# Computed values of formation energy, volume per atom, elastic constant C12 and elastic constant C13 for crystals that contain zirconium

Calculations with PET-OMat-S in UPET were carried out for 12 crystals that contain zirconium. The table gives the resulting formation energy, volume per atom, elastic constant C12 and elastic constant C13.

```
crystal	formation energy (eV/atom)	volume per atom (Å³)	C12 (GPa)	C13 (GPa)
ZrTa6C7 (R-3m)	-0.695	11.4	165	196
Zr2Hf3N5 (R-3m)	-1.814	11.8	149	176
ZrSi5N8 (I-4)	-1.020	10.7	231	172
ZrHf4CN4 (R3m)	-1.665	11.9	139	157
ZrHf2CN2 (P-3m1)	-1.583	12.1	134	154
ZrHfPd6 (P4/mmm)	-0.844	16.2	133	133
Zr3Co3SiGe2 (P-6)	-0.702	15.3	102	131
ZrHfAlN3 (P3m1)	-1.524	10.9	172	124
Zr7HfN8 (I4/mmm)	-1.815	12.1	115	115
ZrHfAl2Au2 (P-62m)	-0.613	18.6	85	111
ZrSi5C6 (P3m1)	-0.126	11.4	91	61
ZrSnSe4 (P-4m2)	-0.650	25.8	80	35
```

The highest elastic constant C12 in the table belongs to ZrSi5N8, at 231 GPa. The lowest belongs to ZrSnSe4, at 80 GPa. On the whole, the volume per atom is smaller where the elastic constant C12 is higher, though the tendency is not strict. ZrHf2CN2 and ZrSi5C6 run against this tendency. ZrHf2CN2 has the higher elastic constant C12 of the two (134 GPa against 91 GPa), yet its volume per atom is larger (12.1 Å³ against 11.4 Å³). For the 6 entries that contain nitrogen, the elastic constant C12 averages 157 GPa. The remaining entries average 109 GPa.